### Transverse speed of sound and minimum direct gap of crystals of three elements

This table covers 9 crystals of three elements. Listed are transverse speed of sound and minimum direct gap, calculated at the PBE level with the unnamed plane-wave code. The mean atomic mass column is derived from the formula and was not calculated.

```
crystal          structure  transverse speed of sound (km/s)  mean atomic mass (u)  minimum direct gap (eV)
YSc2N3                Cmcm                               5.3                    37                     0.55
ZnHg2Se3                C2                               1.1                   117                     1.05
GeSn3O8              P-4m2                               3.0                    46                     1.33
Sc4GaN5               R-3m                               5.0                    32                     1.37
MgGa2O4                R3m                               3.9                    33                     2.37
SrZrO3    cubic perovskite                               4.2                    45                     3.64
LaTaO4                C2/c                               2.6                    64                     4.33
CsGaF4               I-4m2                               1.1                    46                     5.62
BPO4                   I-4                               4.8                    18                     7.40
```

In most pairs of crystals, the one with the higher mean atomic mass has the lower transverse speed of sound. Compare YSc2N3 and BPO4: YSc2N3 has the higher mean atomic mass (37 u, 18 u), yet its transverse speed of sound of 5.3 km/s is higher than that of BPO4, 4.8 km/s.